Using VASP 6.6.1 with r2SCAN, we calculated the defect formation energy and maximum gap near the Fermi level of 19 point defects in crystals that contain potassium. The results are tabulated here.

<table>
<tr><th>crystal</th><th>crystal structure</th><th>defect</th><th>defect formation energy (eV)</th><th>max. gap near the Fermi level (eV)</th></tr>
<tr><td>K2ZrO3</td><td>Pnma</td><td>O interstitial, cell of 25 atoms</td><td>0.142</td><td>4.219</td></tr>
<tr><td>KLaTi2O6</td><td>P4/mmm</td><td>Li interstitial, cell of 41 atoms</td><td>0.693</td><td>2.433</td></tr>
<tr><td>K3TaNb2O9</td><td>Amm2</td><td>H interstitial, cell of 31 atoms</td><td>0.783</td><td>2.237</td></tr>
<tr><td>K2Ga3</td><td>I4/mmm</td><td>Ga vacancy (5-fold site), cell of 29 atoms</td><td>1.038</td><td>0.335</td></tr>
<tr><td>K6MgO4</td><td>P6_3mc</td><td>Li interstitial, cell of 45 atoms</td><td>1.258</td><td>2.175</td></tr>
<tr><td>K5SnAs3</td><td>P2_1/c</td><td>Sn interstitial, cell of 37 atoms</td><td>1.329</td><td>0.440</td></tr>
<tr><td>KCrO2</td><td>C2/m</td><td>K vacancy, cell of 31 atoms</td><td>1.345</td><td>2.380</td></tr>
<tr><td>KNaCl2</td><td>P4/mmm</td><td>K interstitial, cell of 33 atoms</td><td>1.812</td><td>5.467</td></tr>
<tr><td>KInS2</td><td>R-3m</td><td>In-on-K antisite, cell of 28 atoms</td><td>2.039</td><td>1.875</td></tr>
<tr><td>K2Se3</td><td>Cmc2_1</td><td>Se interstitial, cell of 31 atoms</td><td>2.328</td><td>0.983</td></tr>
<tr><td>KPd2O3</td><td>R-3m</td><td>O vacancy, cell of 23 atoms</td><td>2.437</td><td>0.201</td></tr>
<tr><td>CsKTl2O2</td><td>P-1</td><td>K vacancy, cell of 35 atoms</td><td>2.550</td><td>1.669</td></tr>
<tr><td>KSnP</td><td>P6_3mc</td><td>Sn vacancy, cell of 23 atoms</td><td>2.793</td><td>0.617</td></tr>
<tr><td>K2Te</td><td>antifluorite</td><td>K vacancy, cell of 23 atoms</td><td>3.028</td><td>2.527</td></tr>
<tr><td>K2PtCl4</td><td>P4/mmm</td><td>Cl vacancy, cell of 27 atoms</td><td>3.038</td><td>1.377</td></tr>
<tr><td>K2NbSbO6</td><td>Pmm2</td><td>O vacancy (site 5 of 5), cell of 39 atoms</td><td>3.724</td><td>0.220</td></tr>
<tr><td>KMgScN2</td><td>P-4m2</td><td>Mg vacancy, cell of 39 atoms</td><td>4.735</td><td>1.496</td></tr>
<tr><td>K2CO3</td><td>C2/c</td><td>O vacancy (site 2 of 2), cell of 35 atoms</td><td>4.823</td><td>3.258</td></tr>
<tr><td>K2PdCl4</td><td>P4/mmm</td><td>K vacancy, cell of 27 atoms</td><td>5.027</td><td>1.748</td></tr>
</table>

With 5.027 eV, the defect formation energy of the K vacancy in K2PdCl4 is the highest in the set. At the other end, the O interstitial in K2ZrO3 has 0.142 eV. Across these crystals, maximum gap near the Fermi level does not follow defect formation energy in any evident way.